**Results table: densities of states near the Fermi level of crystals that contain tellurium**

Calculated with HSE06 in the unnamed code, the densities of states near the Fermi level of 18 crystals that contain tellurium are collected in the table below. All geometries come from an earlier relaxation with r2SCAN. Mean atomic masses were derived from the formulas, not obtained from the calculations.

```
crystal,structure,DOS within 0.2 eV of the Fermi level (states/eV per atom),mean atomic mass (u)
Sc2AsTe,R-3m,0.375,73
La2BiTe,I4_1/amd,0.397,154
Pt4GeTe5,R-3m,0.396,149
Cu2SiTe3,Imm2,0.045,90
ZnSnPb2Te4,P2/m,0.061,139
HfTe,NiAs type,0.265,153
InAuTe2,R3m,0.126,142
HgSnPb2Te4,P2/m,0.148,156
ZrTe,NiAs type,0.308,109
AuPd2Te6,P-31m,0.455,131
BeSnPb2Te4,P2/m,0.033,132
Cu3SbTe4,I-42m,0.116,103
InCuTe2,R3m,0.025,108
BaCuTe2,P4/nmm,0.165,114
In3SbTe2,Immm,0.258,120
Sb3Te2,R-3m,0.462,124
Y5AuTe4,I4/m,0.254,115
HgPb2Te2Se,I4/mmm,0.109,158
```

Density of states near the Fermi level ranges from 0.025 states/eV per atom for InCuTe2 up to 0.462 states/eV per atom for Sb3Te2. Density of states near the Fermi level and mean atomic mass do not appear to be related in any clear way here. Averaged over the 4 crystals that contain copper, the density of states near the Fermi level is 0.088 states/eV per atom, against 0.261 states/eV per atom for the rest.